Results for crystals that contain magnesium: density, mean nearest-neighbour distance and formation energy

Calculations with PET-MAD-S 1.6+D3(BJ) in UPET 0.3.1 provide the density, mean nearest-neighbour distance and formation energy of 17 crystals that contain magnesium, which are set out in the table below. Whereas the other quantities were calculated, the mean atomic mass is obtained directly from the formula of each crystal.

| crystal | structure | density (g/cm³) | mean nearest-neighbour distance (Å) | mean atomic mass (u) | formation energy (eV/atom) |
|---|---|---|---|---|---|
| MgH2 | rutile | 1.49 | 1.908 | 8.8 | -0.25 |
| Ca2MgCdF8 | Pmm2 | 4.14 | 2.223 | 30.7 | -3.70 |
| MgGeN2 | P3m1 | 4.39 | 1.867 | 31.2 | -0.60 |
| MgCl2 | R-3m | 2.38 | 2.497 | 31.7 | -2.23 |
| Mg3SbP | P3m1 | 3.38 | 2.685 | 45.1 | -0.61 |
| MgNb2S4 | Pnnm | 4.51 | 2.476 | 48.3 | -1.56 |
| Mg3CdSe2S2 | Pm | 3.43 | 2.490 | 50.9 | -1.39 |
| MgZn2CdTeS3 | Pmm2 | 4.36 | 2.423 | 61.4 | -1.02 |
| MgCdSeS | P3m1 | 4.07 | 2.519 | 61.9 | -1.20 |
| MgAg2GeTeS3 | Cc | 4.70 | 2.369 | 67.1 | -0.58 |
| MgZnAsI | P3m1 | 4.25 | 2.542 | 72.9 | -0.67 |
| MgZnTe2 | P-4m2 | 4.71 | 2.676 | 86.2 | -0.80 |
| MgScTe2I | I-4m2 | 4.39 | 2.830 | 90.3 | -1.10 |
| Mg2HgTe2Se | Imm2 | 5.13 | 2.701 | 97.2 | -0.83 |
| MgCdTe2 | P-4m2 | 4.82 | 2.787 | 98.0 | -0.81 |
| MgZnCd2Te4 | I-4 | 5.29 | 2.700 | 103.1 | -0.68 |
| Mg3Cd5Te8 | Pm | 5.06 | 2.791 | 103.5 | -0.74 |

The largest mean nearest-neighbour distance in the table is found for MgScTe2I, namely 2.830 Å, and the smallest for MgGeN2, namely 1.867 Å. On the whole, crystals with a higher mean atomic mass also tend to have a larger mean nearest-neighbour distance, although the tendency is not without exceptions. MgAg2GeTeS3 runs against this tendency: its mean atomic mass of 67.1 u is higher than that of Mg3SbP (45.1 u), yet its mean nearest-neighbour distance, 2.369 Å, is smaller than the 2.685 Å found for Mg3SbP. Although the mean atomic mass of MgGeN2 (31.2 u) is almost identical to that of MgCl2 (31.7 u), the two differ markedly in mean nearest-neighbour distance, with 1.867 Å against 2.497 Å.